This table collects calculated shear modulus, mean nearest-neighbour distance and effective electron mass for 9 crystals of space group Imm2. The calculations used PBEsol and were carried out in GPAW.

| crystal | shear modulus (GPa) | mean nearest-neighbour distance (Å) | electron mass (mₑ) |
|---|---|---|---|
| Zn2BeS3 | 42.29 | 2.177 | 0.224 |
| Al5SbAs4 | 36.80 | 2.480 | 0.318 |
| Al2InAs3 | 34.81 | 2.482 | 0.073 |
| AlGa2SbAs2 | 36.44 | 2.505 | 0.040 |
| Al2InSbAs2 | 31.33 | 2.523 | 0.063 |
| Al2InSb2As | 28.31 | 2.607 | 0.065 |
| Al2GaSb3 | 29.79 | 2.653 | 0.154 |
| Al2InSb3 | 26.27 | 2.682 | 0.057 |
| ZnCd2Te3 | 17.24 | 2.684 | 0.063 |

Zn2BeS3 shows the highest shear modulus in the table (42.29 GPa). The lowest shear modulus belongs to ZnCd2Te3 (17.24 GPa). There is an inverse tendency: where the shear modulus is higher, the mean nearest-neighbour distance is usually smaller. AlGa2SbAs2 is an exception to this: its shear modulus is higher than that of Al2InAs3 (36.44 GPa against 34.81 GPa), yet its mean nearest-neighbour distance is larger (2.505 Å against 2.482 Å).